Calculated maximum shift of a host atom, defect formation energy and outward shift of the neighbours of point defects in crystals that contain aluminium

The table below lists the maximum shift of a host atom, defect formation energy and outward shift of the neighbours of 12 point defects in crystals that contain aluminium, calculated at the MACE-MPA-0 level with MACE 0.3.16.

```
crystal     crystal structure                                                                 defect  max. shift of a host atom (Å)  defect formation energy (eV)  mean outward shift of neighbours (Å)
AlGa5Sb6                 P3m1                             Ga vacancy (site 1 of 5), cell of 35 atoms                           0.29                          1.46                                 -0.27
Al2GaIn3P6              P-4m2                              P vacancy (site 3 of 3), cell of 23 atoms                           0.36                          2.41                                 -0.19
AlGa5P2N4                P3m1                             Ga vacancy (site 1 of 5), cell of 35 atoms                           0.54                          0.43                                 -0.14
AlIn5Sb4N2                 Pm                              N vacancy (site 1 of 2), cell of 23 atoms                           0.45                         -0.10                                 -0.11
TiAlWC                  P-3m1                                            W vacancy, cell of 31 atoms                           0.11                          2.01                                 -0.10
InAlN2                     Cm  In vacancy, +1% biaxial strain in the (10-10) plane, cell of 31 atoms                           0.27                          5.01                                  0.02
AlGaSbAs                   Pm                      Al-on-As antisite (site 2 of 2), cell of 32 atoms                           0.07                          1.73                                  0.02
Ti2AlN               P6_3/mmc                                            N vacancy, cell of 31 atoms                           0.03                          4.35                                  0.03
AlFe3                   Fm-3m            Al-on-Fe antisite (next to 4 Al and 4 Fe), cell of 32 atoms                           0.08                          0.78                                  0.06
YScAl2N4                 R-3m                                     Y-on-Al antisite, cell of 32 atoms                           0.14                          0.49                                  0.14
Y2ScAlN4                 R-3m                                           Sc vacancy, cell of 31 atoms                           0.16                          8.41                                  0.16
Al2PN                    P3m1                       P-on-Al antisite (3-fold site), cell of 36 atoms                           0.60                          3.16                                  0.49
```

Among the crystals in the table, the P-on-Al antisite in Al2PN has the largest maximum shift of a host atom (0.60 Å), whereas the N vacancy in Ti2AlN has the smallest (0.03 Å). Comparing the outward shift of the neighbours with the maximum shift of a host atom, we find no clear trend in this table. A mean maximum shift of a host atom of 0.50 Å is found for the 3 crystals that contain phosphorus, against 0.18 Å for the remaining crystals. The defects considered here are neutral, with energies given for atoms exchanged with the pure elements.